Ionisation energy and electron affinity of single layers: calculated values

Using CP2K 2026.2 and LDA, we determined the ionisation energy and electron affinity of 11 single layers. The table summarizes these results.

```
crystal    ionisation energy (eV)  electron affinity (eV)
MoO3                         8.71                   7.507
SnO2                         8.98                   6.221
CdMoSeO6                     8.71                   5.587
BiSbSeS2                     5.76                   5.198
ScSbTe3                      5.46                   5.132
Bi3SbTe6                     5.39                   4.553
SiP                          6.05                   4.190
GaP                          5.51                   4.164
Ga3P2N                       5.07                   3.925
FeTe2C2N2                    4.40                   3.514
SnPbO2                       5.05                   2.499
```

Among these crystals, the ionisation energy was highest for SnO2, with 8.98 eV, and lowest for FeTe2C2N2, with 4.40 eV. The data showed a general tendency for the electron affinity to be larger where the ionisation energy was higher. One deviation concerned SiP and ScSbTe3. Although SiP had the higher ionisation energy, with 6.05 eV against 5.46 eV, its electron affinity (4.190 eV) was smaller than that of ScSbTe3 (5.132 eV). GaP and Bi3SbTe6 formed a further exception: the ionisation energy of GaP was higher (5.51 eV against 5.39 eV), whereas its electron affinity was smaller (4.164 eV against 4.553 eV).